For each of 14 germanium-doped crystals, the file records the distance to the site's neighbours and change in volume per atom as calculated with PET-OMat-S using UPET.

| crystal | crystal structure | defect | mean distance to neighbours (Å) | change in volume (%) |
|---|---|---|---|---|
| GaIn2BiP2 | P3m1 | Ge-doped, cell of 24 atoms | 2.52 | -2.96 |
| Al6Sb4AsP | C222 | Ge-doped, cell of 24 atoms | 2.47 | -1.60 |
| AlP | zinc blende | Ge-doped, cell of 54 atoms | 2.38 | -0.20 |
| Al2PN | R3m | Ge-doped, cell of 28 atoms | 2.40 | 0.12 |
| Al3GaIn3As7 | R3m | Ge-doped, cell of 42 atoms | 2.49 | 0.16 |
| SiO2 | I-4 | Ge-doped, cell of 36 atoms | 1.75 | 0.38 |
| Al3AsP2 | P3m1 | Ge-doped, cell of 24 atoms | 2.47 | 0.39 |
| Ga2InP3 | P3m1 | Ge-doped, cell of 24 atoms | 2.42 | 0.39 |
| Sc3Al2N5 | R-3m | Ge-doped, cell of 40 atoms | 2.10 | 0.44 |
| Al3Ga3In2N8 | Pm | Ge-doped, cell of 32 atoms | 1.94 | 0.50 |
| Co | hcp | Ge-doped, cell of 36 atoms | 2.52 | 0.58 |
| Si4PbC5 | R3m | Ge-doped, cell of 40 atoms | 2.01 | 0.75 |
| Ga3In4AsP6 | Cm | Ge-doped, cell of 28 atoms | 2.54 | 1.02 |
| AlN | zinc blende | Ge-doped, cell of 32 atoms | 2.29 | 5.84 |

The values of distance to the site's neighbours span from 1.75 Å (Ge-doped SiO2) up to 2.54 Å (Ge-doped Ga3In4AsP6). No consistent link between change in volume per atom and distance to the site's neighbours is apparent in these data. Averaged over the 7 entries that contain phosphorus, the distance to the site's neighbours is 2.46 Å, compared with 2.16 Å for the rest.